**Results for films that contain oxygen: maximum atomic spin moment, work function, mean nearest-neighbour distance and density of states near the Fermi level**

Listed below are 7 films that contain oxygen together with their maximum atomic spin moment, work function, mean nearest-neighbour distance and density of states near the Fermi level. These quantities were computed with PBEsol, and the calculations were run in VASP.

| crystal | crystal structure | film | max. spin moment of an atom (μB) | work function (eV) | mean nearest-neighbour distance (Å) | DOS within 0.2 eV of the Fermi level (states/eV per atom) |
|---|---|---|---|---|---|---|
| MgNiO2(001) | – | 8 Å, Ni at the surface | 1.4 | 4.663 | 2.058 | 0.3 |
| Cu3SO2(101) | – | 8 Å, S at the surface | 0.3 | 5.339 | 1.942 | 0.4 |
| Cu3SeO2(101) | – | 8 Å, Se at the surface | 0.3 | 4.959 | 1.967 | 0.5 |
| V5Se2O8(100) | – | 11 Å, Se at the surface | 1.3 | 5.122 | 1.916 | 0.5 |
| TaVO4(100) | I-4m2 | 7.7 Å | 1.8 | 4.407 | 1.912 | 0.5 |
| Cd3Cu2O5(110) | – | 9 Å, Cu at the surface | 0.2 | 5.705 | 2.012 | 0.5 |
| FeO(101) | P4_2/mmc | 7.3 Å | 3.2 | 4.770 | 1.868 | 0.8 |

Among the crystals in the table, FeO(101) has the largest maximum atomic spin moment, at 3.2 μB, and Cd3Cu2O5(110) has the smallest maximum atomic spin moment, at 0.2 μB. As a rule, though with some deviations, the crystals whose work function is larger are those whose maximum atomic spin moment is smaller. A counterexample is provided by V5Se2O8(100) and Cu3SeO2(101). With a work function of 5.122 eV, V5Se2O8(100) exceeds the 4.959 eV of Cu3SeO2(101) in this respect, yet its maximum atomic spin moment is larger: 1.3 μB, as opposed to 0.3 μB for Cu3SeO2(101). Among the crystals in the table, 3 contain copper. Their mean maximum atomic spin moment is 0.3 μB, compared with 1.9 μB for the remainder.